Below are 10 films that contain phosphorus. For each one, the table gives electron affinity, band gap and surface energy. The values come from PBEsol calculations in VASP.

```
crystal           crystal structure    film  electron affinity (eV)  band gap (eV)  surface energy (J/m²)
Li4PC2N3(110)                  Amm2   4.0 Å                     1.6          3.360                   0.15
ScPO4(110)                 I4_1/amd   9.3 Å                     3.6          4.274                   0.90
AlGa2AsP2(010)                 Imm2   3.9 Å                     3.7          1.816                   0.69
Zr4P4C(100)                  I4/mmm   4.6 Å                     3.8          0.512                   0.83
Al2InP3(100)                  I-4m2   4.0 Å                     3.8          1.842                   0.72
Al2In3P5(100)                 I-4m2   4.0 Å                     3.8          1.601                   0.65
Ga5As4P(100)                   Imm2   7.9 Å                     4.1          0.965                   0.72
Ga2In3As2P3(010)               Imm2   8.2 Å                     4.1          0.837                   0.66
GaP(110)                zinc blende  17.3 Å                     4.3          0.951                   0.88
Ga5InP6(010)                     Cm  17.5 Å                     4.4          0.927                   0.84
```

Crystals with a larger electron affinity mostly have a smaller band gap. The tendency does not hold for GaP(110) and Zr4P4C(100). The electron affinity is 4.3 eV for GaP(110) and 3.8 eV for Zr4P4C(100). The band gap is 0.951 eV for GaP(110) and 0.512 eV for Zr4P4C(100), so larger for GaP(110).